Table of maximum gap near the Fermi level and defect formation energy for point defects in crystals that contain tin

The table below lists the maximum gap near the Fermi level and defect formation energy of 19 point defects in crystals that contain tin. All values were calculated with PBE+D3(BJ) in VASP 6.6.1.

| crystal | crystal structure | defect | max. gap near the Fermi level (eV) | defect formation energy (eV) |
|---|---|---|---|---|
| Sn3SeS5 | P3m1 | Se-on-S antisite (site 5 of 5), cell of 36 atoms | 0.806 | 0.3 |
| Sn2Se3S | P3m1 | S vacancy, cell of 23 atoms | 0.322 | 1.6 |
| SnSeS | P3m1 | Se-on-Sn antisite (site 1 of 2), cell of 24 atoms | 0.632 | 1.8 |
| TiSn3Se4S4 | P3m1 | Se vacancy (site 3 of 4), cell of 47 atoms | 0.315 | 2.0 |
| TiSn2Se3S3 | P3m1 | Se-on-S antisite (site 2 of 3), cell of 36 atoms | 0.209 | 0.3 |
| SiSnSe2S2 | Pm | S vacancy (next to 1 Si and 2 Sn), cell of 23 atoms | 0.387 | 1.6 |
| ZrSn4S10 | P-3m1 | S vacancy (site 3 of 5), cell of 44 atoms | 0.671 | 1.7 |
| MgSn2O3 | P2_1/m | Mg-on-Sn antisite (site 1 of 2), cell of 24 atoms | 1.488 | -1.9 |
| ZrHfSnS6 | P3m1 | Sn interstitial, cell of 37 atoms | 0.318 | 0.9 |
| PtSnS4 | P2/m | Pt-on-Sn antisite, cell of 24 atoms | 0.763 | 0.3 |
| MgSn5O6 | Cm | Sn vacancy (site 5 of 5), cell of 35 atoms | 0.854 | 2.6 |
| ZrSnS4 | P-3m1 | S-on-Sn antisite, cell of 24 atoms | 0.802 | 2.8 |
| ZrSnSe4 | P-3m1 | Se vacancy (site 1 of 4), cell of 35 atoms | 0.225 | 1.3 |
| ZrSnSeS3 | P3m1 | S vacancy (site 3 of 3), cell of 23 atoms | 0.451 | 1.8 |
| ZrSnSe2S2 | P3m1 | S vacancy (next to 3 Sn), cell of 23 atoms | 0.301 | 1.7 |
| Sn4SeS7 | Pm | S vacancy (site 6 of 7), cell of 23 atoms | 0.493 | 1.8 |
| SnS2 | CdI2 type | Sn-on-S antisite, +1% biaxial strain in the (0001) plane, cell of 27 atoms | 0.202 | 1.4 |
| Pt2SnS6 | P-3m1 | Pt interstitial, cell of 37 atoms | 0.228 | 1.2 |
| Sn2SeS3 | P3m1 | S-on-Se antisite (site 1 of 2), cell of 36 atoms | 0.639 | -0.3 |

The maximum gap near the Fermi level ranged from 0.202 eV for the Sn-on-S antisite in SnS2 to 1.488 eV for the Mg-on-Sn antisite in MgSn2O3. Within this set of crystals, defect formation energy and maximum gap near the Fermi level showed no clear connection. For the 16 crystals that contain sulfur, the mean maximum gap near the Fermi level came to 0.471 eV, compared with 0.856 eV for all the others.

Only neutral defects were considered, with energies given relative to exchanging atoms with the pure elements.